Values of Poisson's ratio, effective hole mass, formation energy and bulk modulus in crystals of four elements

Below are 10 crystals of four elements with their Poisson's ratio, effective hole mass, formation energy and bulk modulus, each calculated with PBE using the unnamed plane-wave code. Such calculations do not reveal whether each of these crystals can be made. A few of them exist only on paper.

| crystal | structure | Poisson's ratio | hole mass (mₑ) | formation energy (eV/atom) | bulk modulus (GPa) |
|---|---|---|---|---|---|
| ZnCdSn2O6 | R3 | 0.37 | 2.54 | -1.434 | 125.6 |
| Mg6TeSe4S | P3m1 | 0.34 | 0.51 | -1.207 | 43.7 |
| ScBS2O | Cc | 0.28 | 1.59 | -1.714 | 83.6 |
| CaMg2AsN | C2/m | 0.28 | 0.32 | -0.735 | 47.1 |
| Al5GaAs3P3 | P31m | 0.26 | 0.31 | -0.517 | 73.2 |
| GaInAsP | I2_12_12_1 | 0.25 | 0.08 | -0.301 | 60.5 |
| Al2Ga4As3P3 | Cm | 0.24 | 0.21 | -0.429 | 70.3 |
| BaSrHf2O6 | Cmmm | 0.24 | 1.30 | -3.310 | 149.7 |
| CaHfAl2O6 | P4/mmm | 0.23 | 0.83 | -2.868 | 196.6 |
| Ca2Be4AsP3 | Cm | 0.21 | 0.26 | -0.716 | 78.7 |

- The table places CaHfAl2O6 at the top in bulk modulus with 196.6 GPa and Mg6TeSe4S at the bottom with 43.7 GPa.
- Crystals with a higher bulk modulus tend to have a lower formation energy, though not in every case.
- One exception involves Al5GaAs3P3 and Mg6TeSe4S. The bulk modulus of Al5GaAs3P3 (73.2 GPa) exceeds that of Mg6TeSe4S (43.7 GPa), while its formation energy (-0.517 eV/atom) is higher than that of Mg6TeSe4S (-1.207 eV/atom).